### Computed maximum shift of a host atom and gap between filled and empty levels of scandium interstitials

The table below lists 6 scandium interstitials with their maximum shift of a host atom and gap between filled and empty levels. All of these values come from PBEsol calculations run in the unnamed code.

```
crystal,crystal structure,defect,max. shift of a host atom (Å),gap between filled and empty levels (eV)
SrSc2ZrO6,Pmc2_1,"Sc interstitial, cell of 41 atoms",0.817,0.17
BaSc2Se4O12,P-1,"Sc interstitial, cell of 39 atoms",1.123,0.14
ScAl2N3,P6_3mc,"Sc interstitial, cell of 49 atoms",1.059,0.00
Sc2Se3,R-3,"Sc interstitial, cell of 41 atoms",0.197,0.00
Sc2O3,Ia-3,"Sc interstitial, cell of 41 atoms",0.605,0.00
YSc2InO6,R3,"Sc interstitial, cell of 41 atoms",1.760,0.27
```

If you sort by maximum shift of a host atom, the gap between filled and empty levels tends to climb along with it. It is a tendency, not a strict rule. Not every pair fits. For the Sc interstitial in BaSc2Se4O12 the maximum shift of a host atom is 1.123 Å and for the Sc interstitial in SrSc2ZrO6 it is 0.817 Å, so the Sc interstitial in BaSc2Se4O12 is ahead there. Its gap between filled and empty levels, however, is smaller: 0.14 eV for the Sc interstitial in BaSc2Se4O12, 0.17 eV for the Sc interstitial in SrSc2ZrO6.